Calculated values of minimum direct gaps for crystals that contain bismuth

For 18 crystals that contain bismuth, the minimum direct gaps were calculated with MS2, using GPAW 26.7.0. The results are collected in the following table. Before these calculations, the structures had been relaxed with a different method, r2SCAN. The column with the mean atomic mass did not come from the calculations but from the formulas.

| crystal | structure | mean atomic mass (u) | minimum direct gap (eV) |
|---|---|---|---|
| ScBiO3 | R3c | 60.4 | 3.257 |
| Bi2O3 | P-3m1 | 93.2 | 1.486 |
| Bi2O3 | P-42_1c | 93.2 | 1.696 |
| TaPb2BiO6 | Pmm2 | 90.0 | 1.728 |
| TlBiS2 | R-3m | 119.4 | 0.531 |
| Bi2O3 | P2_1/c | 93.2 | 2.546 |
| K3Bi | P6_3/mmc | 81.6 | 0.255 |
| Bi2O3 | P-4b2 | 93.2 | 0.552 |
| Bi2SeO2 | I4/mmm | 105.8 | 1.496 |
| Tl2SnBiAsS6 | P3 | 91.2 | 1.405 |
| K2SnBiAsS6 | P3 | 61.2 | 1.865 |
| AgBiS2 | R-3m | 95.2 | 1.334 |
| Ca2TaBiO6 | C2/m | 56.6 | 2.525 |
| NaLiHf4Bi2O12 | Pm | 67.7 | 3.678 |
| LiBiS2 | R-3m | 70.0 | 1.585 |
| BiF3 | Fm-3m | 66.5 | 4.418 |
| NaBiS2 | R-3m | 74.0 | 1.792 |
| Ca2TaBiO6 | Amm2 | 56.6 | 3.497 |

Of all the crystals listed, BiF3 had the largest minimum direct gap and K3Bi the smallest. Crystals with a larger minimum direct gap tended to have a lower mean atomic mass.

This did not hold for Bi2O3 (P2_1/c) and LiBiS2. The minimum direct gap of Bi2O3 (P2_1/c) was larger (2.546 eV against 1.585 eV), while its mean atomic mass was higher (93.2 u against 70.0 u). A further exception was Bi2SeO2. Its minimum direct gap (1.496 eV) was larger than that of K3Bi (0.255 eV), yet its mean atomic mass (105.8 u) was higher than the 81.6 u found for K3Bi. A similar minimum direct gap did not mean a similar mean atomic mass. The crystals Bi2O3 (P2_1/c) and Ca2TaBiO6 (C2/m) had a minimum direct gap of 2.546 eV and 2.525 eV, but a mean atomic mass of 93.2 u and 56.6 u. Whether every one of these crystals could be made was not settled by such calculations. Some were known only on paper.